Here we collect the basal-plane product of resistivity and mean free path and basal-plane Drude plasma energy of 10 crystals that contain hafnium. The values come from calculations with PBEsol, run in VASP 6.6.1. The mean atomic mass is set by the formula of each crystal. The calculations do not affect it.

| crystal | mean atomic mass (u) | basal-plane product of resistivity and mean free path (×10⁻¹⁶ Ω m²) | basal-plane Drude plasma energy (eV) |
|---|---|---|---|
| Hf2Al3Ir (R-3m) | 105 | 15.80 | 3.71 |
| HfCoNiSi2 (I-4m2) | 70 | 13.32 | 3.68 |
| ZrHfVN3 (I4mm) | 60 | 6.21 | 6.95 |
| HfTi (WC type) | 113 | 13.39 | 3.92 |
| HfNbC2 (R-3m) | 74 | 10.87 | 5.65 |
| Zr2HfC3 (I4/mmm) | 66 | 34.04 | 2.99 |
| HfTi2N3 (I4/mmm) | 53 | 6.04 | 7.81 |
| HfTi (P-6m2) | 113 | 14.49 | 3.65 |
| Hf2NbC2N (P3m1) | 81 | 12.09 | 5.18 |
| HfNiGe (P6_3mc) | 103 | 40.68 | 2.21 |

The basal-plane product of resistivity and mean free path is largest for HfNiGe, at 40.68 ×10⁻¹⁶ Ω m². It is smallest for HfTi2N3, at 6.04 ×10⁻¹⁶ Ω m². Crystals with a larger basal-plane product of resistivity and mean free path mostly have a lower basal-plane Drude plasma energy.

An exception is Hf2Al3Ir. Its basal-plane product of resistivity and mean free path of 15.80 ×10⁻¹⁶ Ω m² is larger than the 13.32 ×10⁻¹⁶ Ω m² of HfCoNiSi2. Its basal-plane Drude plasma energy of 3.71 eV is higher than the 3.68 eV of HfCoNiSi2. The mean basal-plane product of resistivity and mean free path is 8.11 ×10⁻¹⁶ Ω m² for the 3 crystals that contain nitrogen. It is 20.37 ×10⁻¹⁶ Ω m² for the remaining ones.